## Calculated density of states near the Fermi level and Fermi velocity for crystals with the hcp structure

Entries: 13 crystals with the hcp structure. Columns: density of states near the Fermi level and Fermi velocity, as calculated with PBE in Elk. Geometries come from an earlier relaxation with PBEsol.

| crystal | DOS within 0.2 eV of the Fermi level (states/eV per atom) | mean Fermi velocity (×10⁵ m/s) |
|---|---|---|
| Hf | 0.78 | 4.00 |
| Nb | 1.34 | 5.06 |
| In | 0.47 | 14.12 |
| Au | 0.31 | 12.81 |
| Rb | 0.90 | 6.81 |
| Ag | 0.29 | 13.11 |
| Pd | 2.32 | 2.50 |
| Zr | 1.00 | 2.97 |
| Pt | 1.86 | 3.79 |
| K | 0.74 | 7.92 |
| Re | 0.85 | 5.54 |
| Zn | 0.18 | 14.63 |
| Al | 0.43 | 14.68 |

The Fermi velocity is highest for Al and lowest for Pd, at 14.68 ×10⁵ m/s and 2.50 ×10⁵ m/s. The density of states near the Fermi level tends to fall as the Fermi velocity rises, with some exceptions. The comparison between In and Au breaks the pattern. The Fermi velocity is 14.12 ×10⁵ m/s for In and 12.81 ×10⁵ m/s for Au, but the density of states near the Fermi level of In, 0.47 states/eV per atom, is higher than the 0.31 states/eV per atom found for Au.